Maximum shift of a host atom, maximum gap near the Fermi level and defect formation energy in a set of point defects in crystals that contain vanadium

This section reports calculated values of the maximum shift of a host atom, maximum gap near the Fermi level and defect formation energy for 8 point defects in crystals that contain vanadium. All calculations were carried out in VASP at the r2SCAN level.

```
crystal   crystal structure                                      defect  max. shift of a host atom (Å)  max. gap near the Fermi level (eV)  defect formation energy (eV)
Li6VCl8               Fm-3m  Cl vacancy (5-fold site), cell of 29 atoms                            0.2                               2.830                          4.48
MgV2O6                 C2/m   O vacancy (2-fold site), cell of 26 atoms                            0.4                               1.854                          4.39
HfTi2VO8                 Pm   O vacancy (site 6 of 8), cell of 23 atoms                            0.2                               2.435                          6.10
VSO5                   P4/n            H interstitial, cell of 29 atoms                            0.3                               1.440                         -0.42
RbVBr3             P6_3/mmc                Rb vacancy, cell of 29 atoms                            0.1                               1.426                          2.74
HfVO4                Pmn2_1          Hf-on-V antisite, cell of 24 atoms                            0.2                               0.723                         -3.48
VCu3Se4               P-43m           Se interstitial, cell of 33 atoms                            1.1                               0.646                          2.18
BiVO4                I4_1/a                Bi vacancy, cell of 23 atoms                            0.7                               1.478                          7.72
```

The highest defect formation energy in the table belongs to the Bi vacancy in BiVO4 (7.72 eV), whereas the lowest defect formation energy is found for the Hf-on-V antisite in HfVO4 (-3.48 eV). In general, the maximum gap near the Fermi level is larger where the defect formation energy is higher. A counterexample is provided by the Bi vacancy in BiVO4 and the Cl vacancy in Li6VCl8. The former has the higher defect formation energy, 7.72 eV as opposed to 4.48 eV, but the smaller maximum gap near the Fermi level, 1.478 eV as opposed to 2.830 eV. The defects are neutral, and their energies are for atoms exchanged with the pure elements.